### Computed maximum gap near the Fermi level and maximum atomic spin moment of point defects in crystals that contain nitrogen

The table below lists maximum gap near the Fermi level and maximum atomic spin moment for 7 point defects in crystals that contain nitrogen. These are calculated values, obtained with mBJ using VASP 6.6.1. Before these calculations, the structures had been relaxed with a different method, LDA.

| crystal | crystal structure | defect | max. gap near the Fermi level (eV) | max. spin moment of an atom (μB) |
|---|---|---|---|---|
| ScAlInN3 | P3m1 | Al vacancy, cell of 23 atoms | 1.201 | 0.5 |
| ScAl5N6 | R3 | N vacancy (site 2 of 4), cell of 23 atoms | 1.674 | 0.3 |
| HfSi2N4 | Pm | 25% Ga | 1.729 | 0.5 |
| Si2GeN4 | Pm | Ge vacancy (site 2 of 2), cell of 27 atoms | 1.836 | 0.6 |
| Si3Ge3N8 | R3 | Sb-doped, cell of 28 atoms | 1.867 | 0.2 |
| Si3N4 | P31c | Sb-doped, cell of 28 atoms | 1.990 | 0.2 |
| Al5GaN6 | Cm | Al vacancy (site 5 of 5), cell of 35 atoms | 2.657 | 0.5 |

Looking at the maximum gap near the Fermi level, the range runs from 1.201 eV for the Al vacancy in ScAlInN3 up to 2.657 eV for the Al vacancy in Al5GaN6. I could not see any consistent connection between the maximum gaps near the Fermi level and the maximum atomic spin moments in this set. The maximum gap near the Fermi level is almost identical for the Ge vacancy in Si2GeN4 (1.836 eV) and Sb-doped Si3Ge3N8 (1.867 eV), while the maximum atomic spin moment is quite different: 0.6 μB against 0.2 μB.